For each of 12 crystals of space group P4/mmm, the table shows the longitudinal speed of sound, elastic constant C11 and density of states near the Fermi level. These figures were computed with PBEsol, using Quantum ESPRESSO 7.5.

```json
[
  {"crystal": "HfTi3C4", "longitudinal speed of sound (km/s)": 8.4, "C11 (GPa)": 501, "DOS within 0.2 eV of the Fermi level (states/eV per atom)": 0.152},
  {"crystal": "TiAlN2", "longitudinal speed of sound (km/s)": 10.6, "C11 (GPa)": 573, "DOS within 0.2 eV of the Fermi level (states/eV per atom)": 0.257},
  {"crystal": "Cd3SnTe4", "longitudinal speed of sound (km/s)": 3.5, "C11 (GPa)": 82, "DOS within 0.2 eV of the Fermi level (states/eV per atom)": 0.284},
  {"crystal": "ZrHfGe2", "longitudinal speed of sound (km/s)": 4.7, "C11 (GPa)": 191, "DOS within 0.2 eV of the Fermi level (states/eV per atom)": 0.247},
  {"crystal": "Cd3BN3", "longitudinal speed of sound (km/s)": 4.8, "C11 (GPa)": 204, "DOS within 0.2 eV of the Fermi level (states/eV per atom)": 0.081},
  {"crystal": "TaAu", "longitudinal speed of sound (km/s)": 4.2, "C11 (GPa)": 324, "DOS within 0.2 eV of the Fermi level (states/eV per atom)": 0.686},
  {"crystal": "ZrHf3N4", "longitudinal speed of sound (km/s)": 6.4, "C11 (GPa)": 496, "DOS within 0.2 eV of the Fermi level (states/eV per atom)": 0.295},
  {"crystal": "Zr2HfTiN4", "longitudinal speed of sound (km/s)": 7.7, "C11 (GPa)": 620, "DOS within 0.2 eV of the Fermi level (states/eV per atom)": 0.377},
  {"crystal": "WMo3", "longitudinal speed of sound (km/s)": 6.1, "C11 (GPa)": 510, "DOS within 0.2 eV of the Fermi level (states/eV per atom)": 0.570},
  {"crystal": "HfTiC2", "longitudinal speed of sound (km/s)": 7.3, "C11 (GPa)": 494, "DOS within 0.2 eV of the Fermi level (states/eV per atom)": 0.149},
  {"crystal": "TiRu6Mo", "longitudinal speed of sound (km/s)": 6.6, "C11 (GPa)": 433, "DOS within 0.2 eV of the Fermi level (states/eV per atom)": 1.175},
  {"crystal": "ZrTaCN", "longitudinal speed of sound (km/s)": 7.2, "C11 (GPa)": 567, "DOS within 0.2 eV of the Fermi level (states/eV per atom)": 0.319}
]
```

At one end of the longitudinal speed of sound column stands TiAlN2 with 10.6 km/s. At the other end stands Cd3SnTe4 with 3.5 km/s. Crystals with a higher elastic constant C11 tend to have a higher longitudinal speed of sound as well.

WMo3 and HfTiC2 go against this. Although WMo3 has the higher elastic constant C11 of the two (510 GPa and 494 GPa), its longitudinal speed of sound of 6.1 km/s is lower than the 7.3 km/s of HfTiC2. Taken as a group, the 5 crystals that contain titanium have a mean longitudinal speed of sound of 8.1 km/s. The remaining crystals have a mean of 5.3 km/s.